# Calculated band gap and ionisation energy of films that contain cadmium

The band gap and ionisation energy of 7 films that contain cadmium are listed below. They were computed with SIESTA 5.4.2, using PBEsol+D3. These calculations start from structures relaxed with PBEsol.

| crystal | crystal structure | film | band gap (eV) | ionisation energy (eV) |
|---|---|---|---|---|
| CaCdF4(100) | C2/m | 6.2 Å | 4.474 | 7.82 |
| MgZnCd2S4(010) | Cm | 4.0 Å | 3.056 | 6.40 |
| CdSe2O5(001) | C2/c | 10.4 Å | 3.046 | 6.55 |
| Zn2CdSe2S(11-20) | P3m1 | 4.0 Å | 2.662 | 5.84 |
| ZnCd2SeS2(100) | I-4m2 | 6.1 Å | 1.778 | 5.65 |
| Cd5Te3Se2(100) | I-4m2 | 6.7 Å | 1.405 | 5.31 |
| MgCd3S4(010) | P2_1/m | 7.6 Å | 0.557 | 5.12 |

At the top of the range in band gap stands CaCdF4(100), with 4.474 eV. At the bottom stands MgCd3S4(010), with 0.557 eV. The band gap and the ionisation energy tend to rise together. Where the band gap is larger, the ionisation energy is mostly higher too. MgZnCd2S4(010) does not fit the pattern when set beside CdSe2O5(001). Its band gap is larger (3.056 eV against 3.046 eV). Its ionisation energy is lower (6.40 eV against 6.55 eV).